What this table holds is the volume per atom and shear modulus of 17 crystals of space group Cm. None of it is measured: every value comes from SevenNet-0 calculations run in SevenNet 0.13.0.

\begin{tabular}{lrr}
\hline
crystal & volume per atom (Å³) & shear modulus (GPa) \\
\hline
AlGa2AsP2 & 21.7 & 32 \\
Ga2SiGeO7 & 11.5 & 53 \\
Sn4Te3SeS4 & 28.4 & 10 \\
La2LuY3O9 & 14.8 & 47 \\
SiGe8Sn & 24.5 & 13 \\
NaYSeS & 24.6 & 22 \\
ZnAl4CdO8 & 10.5 & 42 \\
Sc2TaNbAgAu & 19.6 & 30 \\
YAlGa2O6 & 12.0 & 42 \\
Ga2In2SbP3 & 25.6 & 20 \\
Ga5InSb3As3 & 27.7 & 18 \\
Cd3Hg3Se2S4 & 27.9 & 13 \\
AlGa3Bi2As2 & 28.2 & 16 \\
MgZn2Cd3O6 & 14.5 & 28 \\
YAlInN3 & 14.8 & 49 \\
Al2In3BAs6 & 24.4 & 23 \\
Si10GeSn4C & 22.1 & 23 \\
\hline
\end{tabular}

Sn4Te3SeS4 comes out with the largest volume per atom in the table, 28.4 Å³, while ZnAl4CdO8 has the smallest, 10.5 Å³. On the whole, the higher the shear modulus, the smaller the volume per atom, as a rule rather than without fail. Compare Ga5InSb3As3 with SiGe8Sn. The shear modulus is higher for Ga5InSb3As3 (18 GPa against 13 GPa), but the volume per atom of Ga5InSb3As3 is larger (27.7 Å³ against 24.5 Å³). The 5 crystals that contain oxygen have a mean volume per atom of 12.7 Å³, while the others average 24.1 Å³.